## Calculated electron affinity and ionisation energy of films that contain titanium

The following table summarises calculated electron affinity and ionisation energy for 9 films that contain titanium, obtained with r2SCAN in the unnamed code. The crystal structures used here had been relaxed beforehand with PBE.

| crystal | crystal structure | film | electron affinity (eV) | ionisation energy (eV) |
|---|---|---|---|---|
| SrCaTi2O6(100) | I-42m | 8.2 Å | 3.59 | 6.372 |
| MgTiO3(11-20) | R-3 | 10.2 Å | 3.89 | 7.155 |
| TiTaO4(110) | I4_1md | 9.5 Å | 4.31 | 4.596 |
| TiVO4(100) | Pmn2_1 | 4.4 Å | 5.43 | 5.734 |
| CaTiTeO2(11-20) | P3m1 | 5.5 Å | 3.50 | 4.514 |
| SrTiO3(100) | I4/mcm | 8.3 Å | 3.60 | 6.364 |
| TiNbO4(100) | P-42_1m | 9.5 Å | 4.61 | 4.867 |
| TiGe(0001) | P6_3/mmc | 10.1 Å | 4.67 | 4.764 |
| TiWO5(100) | Pmn2_1 | 7.6 Å | 4.72 | 7.267 |

Of the crystals listed, TiWO5(100) has the highest ionisation energy (7.267 eV), while the lowest ionisation energy belongs to CaTiTeO2(11-20) (4.514 eV). Here the electron affinity varies without any evident dependence on the ionisation energy.